### Table of calculated lattice parameter c and shear modulus: crystals of space group C222 that contain phosphorus

This table gives calculated values, not measured ones: the lattice parameter c and shear modulus of 10 crystals of space group C222 that contain phosphorus, obtained with PET-OMAD-S in UPET. The mean atomic mass column derives from the formula of each crystal, not from the calculations.

```
crystal,c (Å),mean atomic mass (u),shear modulus (GPa)
In3SbP2,6.1084,88.03,25
In6SbAsP4,6.0141,84.12,26
Sc4Cu2AsPSe4,5.8622,60.72,8
AlGa2In3P6,5.6969,58.06,34
Al6SbAsP4,5.6126,40.21,37
Ga6SbAsP4,5.5799,61.58,40
Al4GaInP6,5.5382,39.86,40
Al6AsP5,5.5039,32.64,41
Ga6AsP5,5.4733,54.01,44
Zn3CdP8,4.2180,46.36,33
```

In general, the shear modulus falls as the lattice parameter c rises, although not in every case. Ga6SbAsP4 departs from this tendency: its lattice parameter c is larger than that of Zn3CdP8 (5.5799 Å against 4.2180 Å), yet its shear modulus is higher (40 GPa against 33 GPa). Ga6AsP5 has the highest shear modulus in the table, at 44 GPa, and Sc4Cu2AsPSe4 the lowest, at 8 GPa. In the series Al6SbAsP4 37 GPa, Ga6SbAsP4 40 GPa, In6SbAsP4 26 GPa, one element moves down its group, and the shear modulus rises at some steps and falls at others. Among the 4 crystals that contain gallium, the mean shear modulus is 40 GPa, against 28 GPa for all other entries.